Maximum zone-centre phonon frequency without LO shift, density, minimum optical phonon frequency and mean nearest-neighbour distance of crystals that contain zirconium: calculated values

For 11 crystals that contain zirconium I computed the maximum zone-centre phonon frequency without LO shift, density, minimum optical phonon frequency and mean nearest-neighbour distance with PET-OMat-S in UPET 0.3.1. The table gives the results.

```
crystal      structure  max. phonon at Γ, no LO shift (cm⁻¹)  density (g/cm³)  min. optical phonon at Γ (cm⁻¹)  mean nearest-neighbour distance (Å)
ZrPt2Si3        Pmc2_1                                 385.3             9.53                             18.9                                2.481
ZrHfRuN3        P2_1/m                                 620.5             9.94                            -44.8                                2.168
ZrPd6Si3Ge3      P-6m2                                 384.5             8.12                           -102.9                                2.528
Zr4ZnAlC2        P-6m2                                 557.1             5.77                             52.9                                2.482
ZrHfAlFe         F-43m                                 278.8             8.59                             73.3                                2.807
ZrIr6Si3Ge3      P-6m2                                 410.8            12.55                           -129.5                                2.512
Zr2TiMoSi8          P2                                 400.7             5.02                            158.1                                2.559
Zr5Al2C3          R-3m                                 590.1             5.47                             56.8                                2.443
ZrCo5IrGe6        Cmm2                                 341.5             9.39                           -117.9                                2.449
Zr3Ti4N7          Immm                                 541.5             6.20                            108.5                                2.160
ZrTiVC2            R3m                                 630.9             5.64                            142.2                                2.136
```

Zr2TiMoSi8 has the highest minimum optical phonon frequency in the table (158.1 cm⁻¹), and ZrIr6Si3Ge3 has the lowest minimum optical phonon frequency (-129.5 cm⁻¹). In general, where the minimum optical phonon frequency is higher, the density tends to be lower. One exception is ZrPt2Si3: its minimum optical phonon frequency is higher than that of ZrPd6Si3Ge3 (18.9 cm⁻¹ against -102.9 cm⁻¹), yet its density is higher (9.53 g/cm³ against 8.12 g/cm³). ZrHfRuN3 and ZrCo5IrGe6 are a further exception: ZrHfRuN3 has the higher minimum optical phonon frequency (-44.8 cm⁻¹ against -117.9 cm⁻¹), yet its density is higher than that of ZrCo5IrGe6 (9.94 g/cm³ against 9.39 g/cm³). Taking the 3 crystals that contain germanium separately, I get a mean minimum optical phonon frequency of -116.8 cm⁻¹. The other crystals average 70.7 cm⁻¹.

Where the table gives a negative phonon frequency, the frequency is in fact imaginary, which tells me the structure is not stable in this form.